### Crystals that contain gold: elastic constant C44, Poisson's ratio, transverse speed of sound and maximum zone-centre phonon frequency without LO shift

Here the elastic constant C44, Poisson's ratio, transverse speed of sound and maximum zone-centre phonon frequency without LO shift of 15 crystals that contain gold are shown. Each value was calculated in VASP, with PBEsol as the method.

| crystal | structure | C44 (GPa) | Poisson's ratio | transverse speed of sound (km/s) | max. phonon at Γ, no LO shift (cm⁻¹) |
|---|---|---|---|---|---|
| Au3Pb | Cu3Au type | 5 | 0.475 | 0.57 | 112 |
| AgAuI2 | R3m | 6 | 0.419 | 0.99 | 125 |
| InAuSb | P4/nmm | 9 | 0.430 | 1.09 | 138 |
| CdAu3 | Cu3Au type | 33 | 0.424 | 1.19 | 148 |
| KAuF4 | I4/mcm | 12 | 0.319 | 1.41 | 587 |
| AgAuSn | I4/mmm | 29 | 0.384 | 1.45 | 149 |
| GaAuHg2Te4 | I-4 | 24 | 0.346 | 1.46 | 196 |
| NbAu3Te3Se | R3m | 20 | 0.266 | 1.50 | 269 |
| CuAuGe2 | P-3m1 | 37 | 0.376 | 1.71 | 235 |
| AlAuTe2 | I-42d | 27 | 0.344 | 1.72 | 308 |
| Zn2AlAuTe4 | I-42m | 30 | 0.319 | 1.88 | 310 |
| LaAuSb2 | P4/nmm | 35 | 0.302 | 1.90 | 158 |
| BaAuAs | P-6m2 | 26 | 0.271 | 1.95 | 154 |
| CaAuAs | P6_3mc | 28 | 0.280 | 2.04 | 224 |
| SrAu2Si2 | I4/mmm | 57 | 0.301 | 2.22 | 387 |

As a rule, crystals with a higher Poisson's ratio are seen to have a lower transverse speed of sound, although there are exceptions. The trend does not hold everywhere. Compared with NbAu3Te3Se, LaAuSb2 has a higher Poisson's ratio (0.302 against 0.266), but its transverse speed of sound is higher (1.90 km/s against 1.50 km/s). A second case of this kind is given by CuAuGe2 and KAuF4. The Poisson's ratio is 0.376 for CuAuGe2 and 0.319 for KAuF4, so it is higher for CuAuGe2. The transverse speed of sound, however, is 1.71 km/s for CuAuGe2 and 1.41 km/s for KAuF4, which means that it is higher for CuAuGe2.